**Density, elastic constant C12 and elastic constant C44 calculated for crystals that contain platinum**

The 9 crystals that contain platinum in the table below were treated with MACE-MPA-0 in MACE, and their calculated density, elastic constant C12 and elastic constant C44 are listed. The mean atomic mass is not a calculated quantity but follows directly from the chemical formula.

```json
[
  {"crystal": "Al4Pt", "structure": "I4/m", "mean atomic mass (u)": 61, "density (g/cm³)": 6.489, "C12 (GPa)": 111.9, "C44 (GPa)": 0.07},
  {"crystal": "ScNiPtSi2", "structure": "I4mm", "mean atomic mass (u)": 71, "density (g/cm³)": 7.738, "C12 (GPa)": 109.7, "C44 (GPa)": 45.55},
  {"crystal": "Sr4Au3PtAs4", "structure": "P6_3/mmc", "mean atomic mass (u)": 120, "density (g/cm³)": 7.965, "C12 (GPa)": 55.4, "C44 (GPa)": 27.27},
  {"crystal": "PtAs2", "structure": "Pa-3", "mean atomic mass (u)": 115, "density (g/cm³)": 10.384, "C12 (GPa)": 81.2, "C44 (GPa)": 60.95},
  {"crystal": "Co2Cu4Pt", "structure": "R3m", "mean atomic mass (u)": 81, "density (g/cm³)": 10.787, "C12 (GPa)": 119.0, "C44 (GPa)": 50.49},
  {"crystal": "NiPtSi", "structure": "I-4m2", "mean atomic mass (u)": 94, "density (g/cm³)": 11.052, "C12 (GPa)": 140.8, "C44 (GPa)": 52.19},
  {"crystal": "MnGaAgPt", "structure": "F-43m", "mean atomic mass (u)": 107, "density (g/cm³)": 11.341, "C12 (GPa)": 138.1, "C44 (GPa)": 64.15},
  {"crystal": "NiPt3Si4", "structure": "I4mm", "mean atomic mass (u)": 95, "density (g/cm³)": 11.360, "C12 (GPa)": 126.6, "C44 (GPa)": 63.56},
  {"crystal": "FeCo2Pt2", "structure": "I4/mmm", "mean atomic mass (u)": 113, "density (g/cm³)": 14.165, "C12 (GPa)": 127.6, "C44 (GPa)": 104.52}
]
```

Crystals with a higher elastic constant C44 generally have a higher density as well. ScNiPtSi2 and Sr4Au3PtAs4 depart from this pattern: with 45.55 GPa against 27.27 GPa, ScNiPtSi2 has the higher elastic constant C44, yet its density of 7.738 g/cm³ is lower than the 7.965 g/cm³ found for Sr4Au3PtAs4. The highest elastic constant C44 in the table is that of FeCo2Pt2 (104.52 GPa), and the lowest is that of Al4Pt (0.07 GPa).

Calculations of this kind do not show whether all of these crystals can be made, and some of them exist only on paper.